# Data set of band gap and effective electron mass for crystals that contain sulfur

Here you will find calculated values of the band gap and effective electron mass for 8 crystals that contain sulfur. The calculations were done with LDA in PySCF. Structural relaxation was done beforehand with r2SCAN, and the values here were calculated on those structures. The mean atomic mass in the table is not a result of the calculations. It follows directly from the chemical formula.

```
crystal,mean atomic mass (u),band gap (eV),electron mass (mₑ)
LiAlS2 (P6_3/mmc),24.5,1.81,0.5
AlAuS2 (P6_3/mmc),72.0,1.51,0.3
Ag3PS3 (R3c),64.4,1.09,0.4
AlCdS2Cl (P2/m),47.8,1.04,0.2
ZrSO (half-Heusler),46.4,1.04,0.4
Ag6AsPS6 (R3),67.5,1.01,0.4
CdPbS2 (P3m1),95.9,0.96,0.4
GaTlS2 (I4/mcm),84.6,0.44,0.3
```

The largest band gap in the table belongs to LiAlS2, at 1.81 eV. The smallest belongs to GaTlS2, at 0.44 eV. As a general tendency, the mean atomic mass is lower where the band gap is larger. Not every pair follows the trend. AlAuS2, whose band gap is larger than that of AlCdS2Cl (1.51 eV versus 1.04 eV), has a mean atomic mass of 72.0 u, which is higher than the 47.8 u found for AlCdS2Cl. If the table is split into the 3 crystals that contain aluminium and the rest, the mean band gap is 1.45 eV for the first group and 0.91 eV for the second. As a rule, LDA gives band gaps that lie below the measured ones.